For 9 crystals that contain beryllium, the minimum direct gaps were calculated with mBJ in VASP, and the results are collected below. All structures had been relaxed with PBE before the properties were calculated with a different method. Unlike the other columns, the mean atomic mass is not calculated but taken from the chemical formula.

```
crystal       structure  minimum direct gap (eV)  mean atomic mass (u)
Li2Be2CS           P4mm                    2.792                    13
Li2Be2GeS          P4mm                    1.398                    23
TiBe2GeO6            R3                    4.214                    23
Be2GaN2Cl         P-6m2                    1.991                    25
ZnBeO2             P3m1                    2.450                    27
ZnBeO2           Pmn2_1                    4.057                    27
YBe2N2Cl          P-6m2                    2.570                    28
Be2InN2Cl         P-6m2                    1.597                    33
NaBeAs     half-Heusler                    2.763                    36
```

Among these crystals, Li2Be2GeS has the smallest minimum direct gap, 1.398 eV, and TiBe2GeO6 the largest, 4.214 eV. The minimum direct gap does not follow the mean atomic mass in any clear way here. Averaged over the 3 crystals that contain oxygen, the minimum direct gap comes to 3.574 eV. For the remaining crystals the mean is 2.185 eV.